# Computed band gap and effective hole mass for crystals that contain gold

Calculations with WC, carried out in FLEUR, provide the band gap and effective hole mass of the 6 crystals that contain gold listed in the table below. The crystal structures used in these calculations had previously been relaxed with PBEsol. It is generally the case that WC yields band gaps smaller than those obtained by measurement.

```
crystal,structure,band gap (eV),hole mass (mₑ)
NbAu3Se4,P-43m,0.4,0.400
NbAu3Te3Se,R3m,0.8,0.266
CsAu,CsCl type,0.8,0.146
KAuO2,P2_1/c,0.9,1.367
LiAuS2,Pnnm,0.9,1.012
AlAuO3,C2/c,1.3,1.728
```

On the whole, the band gap is larger where the effective hole mass is larger. NbAu3Se4 departs from this tendency: its effective hole mass is larger than that of CsAu (0.400 mₑ against 0.146 mₑ), yet its band gap is smaller (0.4 eV against 0.8 eV). Among these crystals, the effective hole mass is largest for AlAuO3 (1.728 mₑ) and smallest for CsAu (0.146 mₑ).